Point defects in crystals that contain carbon: defect formation energy and maximum shift of a host atom

This table holds calculated defect formation energy and maximum shift of a host atom for 18 point defects in crystals that contain carbon. The method is PET-OMAD-S, the program UPET.

```
crystal,crystal structure,defect,defect formation energy (eV),max. shift of a host atom (Å)
TaNbC2,Pmma,"Nb-on-Ta antisite, cell of 32 atoms",0.09,0.007
TiTa2C3,Immm,"Ti-on-Ta antisite, cell of 30 atoms",-0.65,0.019
WMoC,I-4m2,"H interstitial, cell of 31 atoms",-0.14,0.028
Ti4AlCdC2,P-6m2,"Al vacancy, cell of 31 atoms",2.51,0.032
Si2GeSnC2,P3m1,"Si-on-Ge antisite (site 2 of 2), cell of 36 atoms",-0.18,0.038
Hf5Al2C3,R-3m,"Al vacancy, cell of 29 atoms",2.26,0.048
Ta3NbC4,P4/mmm,"Nb vacancy, cell of 31 atoms",4.27,0.066
Zr3Ta3Al2C4,P-3m1,"Zr vacancy (6-fold site), cell of 35 atoms",6.23,0.092
TiTaSiC3,Imm2,"C vacancy (next to 2 Si and 2 Ta), cell of 29 atoms",1.34,0.195
SiC,P6_3mc,"C-on-Si antisite (site 2 of 3), cell of 48 atoms",3.13,0.224
Si4GeC3,P-43m,"C-on-Si antisite, cell of 32 atoms",3.13,0.270
NbSi2C3,P3m1,"C-on-Si antisite (site 1 of 2), cell of 24 atoms",3.82,0.330
Si7C,P-43m,"Si-on-C antisite, cell of 32 atoms",-0.06,0.370
MoSi3C4,P3m1,"C vacancy (site 3 of 4), cell of 31 atoms",1.28,0.395
Ge2Sn3C,P3m1,"Ge vacancy (site 2 of 2), cell of 23 atoms",0.77,0.438
Si3Ge2C,Imm2,"C vacancy, cell of 29 atoms",0.68,0.489
Si5Sn2C,Cmm2,"Si vacancy (site 1 of 3), cell of 31 atoms",0.95,0.570
Al8Si3C3,C2/m,"Si vacancy (8-fold site), cell of 27 atoms",0.37,0.701
```

The defect formation energy does not follow the maximum shift of a host atom in any clear way here. Each defect is neutral, and its energy counts atoms as exchanged with the pure elements.